Outward shift of the neighbours, defect formation energy and maximum shift of a host atom for a set of point defects in crystals that contain arsenic

In the following table, 19 point defects in crystals that contain arsenic are compared by their outward shift of the neighbours, defect formation energy and maximum shift of a host atom, each value calculated with PBEsol in VASP.

```
crystal      crystal structure                                                                  defect  mean outward shift of neighbours (Å)  defect formation energy (eV)  max. shift of a host atom (Å)
Al2AsP                     R3m  As vacancy, +1.2% biaxial strain in the (0001) plane, cell of 27 atoms                                 −0.26                         4.092                          0.335
Al5As2P3                   R3m                               P vacancy (site 3 of 3), cell of 29 atoms                                 −0.20                         4.029                          0.375
Al8As5P3                   R3m                              Al vacancy (site 8 of 8), cell of 47 atoms                                 −0.26                         3.905                          0.280
NbSiAs                  P4/nmm                                            Nb vacancy, cell of 23 atoms                                 −0.03                         3.892                          0.078
CdPd5As                 P4/mmm                                     Pd-on-As antisite, cell of 28 atoms                                  0.08                         3.604                          0.083
GaIn3As3P                 Pmm2                             In vacancy (next to 4 As), cell of 31 atoms                                 −0.44                         3.180                          0.526
MgSiAs2                  I-42d                                            Mg vacancy, cell of 31 atoms                                 −0.22                         3.118                          0.246
LaOs4As12                 Im-3                                     Os-on-As antisite, cell of 34 atoms                                 −0.10                         2.664                          0.155
Ga2AsP                    P3m1                                            As vacancy, cell of 35 atoms                                 −0.23                         2.655                          0.436
Cd2AsP3                     C2                                      P-on-Cd antisite, cell of 24 atoms                                 −0.06                         2.111                          0.235
AlIn3As4                   R3m                       Al-on-As antisite (site 4 of 4), cell of 32 atoms                                  0.03                         2.039                          0.065
RbZn4As3                P4/mmm                                            Rb vacancy, cell of 31 atoms                                 −0.01                         2.000                          0.077
Al2GaSb2As                Imm2                                     Ga-on-Sb antisite, cell of 30 atoms                                 −0.15                         1.753                          0.267
In2SbAs                    R3m                       In-on-As antisite (site 1 of 2), cell of 32 atoms                                  0.10                         1.591                          0.106
Na2MgZnAs2               P-4m2     Na vacancy, −2% biaxial strain in the (001) plane, cell of 23 atoms                                 −0.05                         1.512                          0.123
Al2SbAs                   P3m1                       As-on-Al antisite (site 6 of 6), cell of 48 atoms                                  0.12                         1.356                          0.129
Al10Sb5As4P                 P1                        P-on-As antisite (site 4 of 4), cell of 40 atoms                                 −0.07                        −0.132                          0.072
AlGaInSb2As                 Pm                       As-on-Sb antisite (site 2 of 4), cell of 24 atoms                                 −0.12                        −0.395                          0.146
Al3SbAsP                    Cm                                      P-on-Sb antisite, cell of 36 atoms                                 −0.21                        −0.820                          0.224
```

The As-on-Al antisite in Al2SbAs has the largest outward shift of the neighbours in the table, 0.12 Å, and the In vacancy in GaIn3As3P the smallest outward shift of the neighbours, −0.44 Å. In most cases, a crystal with a larger maximum shift of a host atom has a smaller outward shift of the neighbours. Compared with the P-on-As antisite in Al10Sb5As4P, the As-on-Al antisite in Al2SbAs has the larger maximum shift of a host atom (0.129 Å against 0.072 Å). Even so, its outward shift of the neighbours is larger: 0.12 Å against −0.07 Å. Taken on their own, the 8 crystals that contain phosphorus give a mean outward shift of the neighbours of −0.22 Å, against −0.03 Å for the rest. Energies of the defects are given for atoms exchanged with the pure elements, and the defects themselves are neutral.